Effective electron mass, bulk modulus and Debye temperature of crystals that contain carbon

We calculated the effective electron mass, bulk modulus and Debye temperature of 8 crystals that contain carbon with HSE06, using the unnamed plane-wave code, and the results are collected in the following table.

```
crystal       structure  electron mass (mₑ)  bulk modulus (GPa)  elastic Debye temperature (K)
YScCO            P6_3mc                0.76                 143                            539
YGaCO            P6_3mc                0.58                 160                            582
MgSn3C4N8          R-3m                0.55                  70                            354
YAlCO            P6_3mc                0.47                 165                            688
YInCO            P6_3mc                0.30                 138                            469
Be2C       antifluorite                0.28                 213                           1721
MgBe7C4           P-43m                0.28                 189                           1311
Mg2C       antifluorite                0.26                 100                            818
```

The data indicate an inverse tendency: where the Debye temperature is higher, the effective electron mass is mostly smaller. An exception is YScCO: its Debye temperature (539 K) is higher than that of MgSn3C4N8 (354 K), yet its effective electron mass (0.76 mₑ) is larger than that of MgSn3C4N8 (0.55 mₑ). Averaged over the 4 crystals that contain oxygen, the effective electron mass is 0.53 mₑ, and over the others 0.34 mₑ. The effective electron mass ranges from 0.26 mₑ for Mg2C to 0.76 mₑ for YScCO. The series YAlCO 0.47 mₑ, YGaCO 0.58 mₑ, YInCO 0.30 mₑ shows no monotonic trend in the effective electron mass down the group.

It should be kept in mind that not all of these crystals are necessarily synthesisable. The calculations do not address this, and some of the structures are purely hypothetical.